## Crystals of space group R3: longitudinal speed of sound, formation energy and mean nearest-neighbour distance

For each of 10 crystals of space group R3, the table gives longitudinal speed of sound, formation energy and mean nearest-neighbour distance. Values are results of PET-OMat-S calculations carried out with UPET 0.3.1.

| crystal | longitudinal speed of sound (km/s) | formation energy (eV/atom) | mean nearest-neighbour distance (Å) |
|---|---|---|---|
| Ru3WGe4 | 5.0 | -0.124 | 2.46 |
| Fe4Te7S | 4.9 | -0.135 | 2.52 |
| Ru4Ge3Sn | 4.9 | -0.159 | 2.51 |
| Al5Cu5Ru2 | 5.3 | -0.197 | 2.53 |
| Ni4Si3Ge | 5.5 | -0.323 | 2.38 |
| Fe4TeS7 | 7.4 | -0.396 | 2.26 |
| Co3PtSi3Ge | 5.6 | -0.428 | 2.37 |
| Al3Co4Si | 6.8 | -0.491 | 2.34 |
| Co3IrSi4 | 6.4 | -0.591 | 2.33 |
| Hf3Ge3N8 | 4.9 | -0.719 | 1.91 |

At the upper end of the formation energy range is Ru3WGe4 with -0.124 eV/atom. At the lower end is Hf3Ge3N8 with -0.719 eV/atom. Crystals with a higher formation energy tend to have a larger mean nearest-neighbour distance as well, though not in every case. Ru3WGe4 and Al5Cu5Ru2 do not follow this tendency. Ru3WGe4 has the higher formation energy (-0.124 eV/atom against -0.197 eV/atom), but its mean nearest-neighbour distance (2.46 Å) is smaller than that of Al5Cu5Ru2 (2.53 Å). The mean formation energy is -0.160 eV/atom over the 3 crystals that contain ruthenium and -0.440 eV/atom over all other entries.